## Computed density of states near the Fermi level and net spin moment per atom of crystals of four elements

We calculated the density of states near the Fermi level and net spin moment per atom of 7 crystals of four elements with LAK. The runs were done in VASP 6.6.1. The table below collects the results. All structures had been relaxed with PBE before these calculations. The mean atomic mass is not a computed result. It follows directly from the chemical formula.

```json
[
  {"crystal": "Fe2Ni3Pd2Ru", "structure": "Pmm2", "DOS within 0.2 eV of the Fermi level (states/eV per atom)": 0.48, "mean atomic mass (u)": 75, "net moment per atom (μB)": 1.38},
  {"crystal": "MnFeNi5Pt", "structure": "Pmmm", "DOS within 0.2 eV of the Fermi level (states/eV per atom)": 0.36, "mean atomic mass (u)": 75, "net moment per atom (μB)": 1.38},
  {"crystal": "Ba2TiTaO6", "structure": "P4/mmm", "DOS within 0.2 eV of the Fermi level (states/eV per atom)": 0.22, "mean atomic mass (u)": 60, "net moment per atom (μB)": 0.07},
  {"crystal": "Ba2FeMoO6", "structure": "Fm-3m", "DOS within 0.2 eV of the Fermi level (states/eV per atom)": 0.20, "mean atomic mass (u)": 52, "net moment per atom (μB)": 0.40},
  {"crystal": "Sc2RuBiO6", "structure": "R3", "DOS within 0.2 eV of the Fermi level (states/eV per atom)": 0.43, "mean atomic mass (u)": 50, "net moment per atom (μB)": 0.10},
  {"crystal": "Al2TlCuO4", "structure": "P-6m2", "DOS within 0.2 eV of the Fermi level (states/eV per atom)": 0.13, "mean atomic mass (u)": 48, "net moment per atom (μB)": 0.03},
  {"crystal": "Li2NbOsO6", "structure": "R3", "DOS within 0.2 eV of the Fermi level (states/eV per atom)": 0.66, "mean atomic mass (u)": 39, "net moment per atom (μB)": 0.00}
]
```

For the 3 crystals that contain iron, the net spin moment per atom averages 1.05 μB. For the others, it averages 0.05 μB. A larger net spin moment per atom usually goes with a higher mean atomic mass in this set. An exception appears for Ba2FeMoO6 and Ba2TiTaO6. Their net spin moments per atom are 0.40 μB and 0.07 μB, so the net spin moment per atom of Ba2FeMoO6 is larger. Their mean atomic masses are 52 u and 60 u, so the mean atomic mass of Ba2FeMoO6 is lower.